# Table of elastic constant C12, elastic constant C44, elastic constant C13 and formation energy: crystals that contain cobalt

The elastic constant C12, elastic constant C44, elastic constant C13 and formation energy below were calculated for 17 crystals that contain cobalt with PET-OMat-S, using UPET 0.3.1.

| crystal | structure | C12 (GPa) | C44 (GPa) | C13 (GPa) | formation energy (eV/atom) |
|---|---|---|---|---|---|
| Ga2CoTe4 | P-42m | 25.91 | 18.88 | 25 | −0.1786 |
| TiAlCo | P3m1 | 49.09 | 33.23 | 86 | −0.1348 |
| Ti3Co4Cu | R-3m | 135.57 | 36.97 | 113 | −0.3379 |
| CoPd2Si6 | P-3m1 | 105.75 | 38.84 | 110 | −0.2986 |
| Al3CoPt4 | P3m1 | 130.60 | 55.87 | 138 | −0.5547 |
| Co3Ni2Si10 | I4/mmm | 101.71 | 67.31 | 129 | −0.4352 |
| Al3CoRh4 | P3m1 | 99.80 | 74.70 | 114 | −0.4690 |
| Mn2Fe3Co3 | R-3m | 104.73 | 76.94 | 89 | 0.0182 |
| Co2NiAg | P4mm | 76.71 | 83.11 | 126 | 0.1927 |
| Co3Rh | R-3m | 118.22 | 87.71 | 88 | 0.0687 |
| Co2Mo | P6_3/mmc | 117.63 | 97.25 | 123 | 0.0205 |
| Mn2Fe3Co | P3m1 | 93.80 | 99.86 | 70 | 0.0386 |
| Fe5Co4Pd | P4/m | 105.65 | 105.34 | 159 | −0.0150 |
| CoNiPd | I4mm | 85.11 | 109.55 | 143 | 0.0250 |
| FeCo2Pd | P4/mmm | 157.09 | 115.32 | 134 | 0.0225 |
| CoNi2Cu4Pt | P4mm | 174.36 | 119.29 | 170 | 0.0747 |
| AlCoCuRu | P4mm | 161.86 | 130.98 | 158 | −0.0841 |

The highest elastic constant C44 belongs to AlCoCuRu (130.98 GPa), the lowest to Ga2CoTe4 (18.88 GPa). Crystals with a higher elastic constant C44 mostly have a higher elastic constant C13 as well. Mn2Fe3Co and Al3CoPt4 break the pattern. The elastic constant C44 of Mn2Fe3Co is higher (99.86 GPa against 55.87 GPa), but its elastic constant C13 is lower (70 GPa against 138 GPa).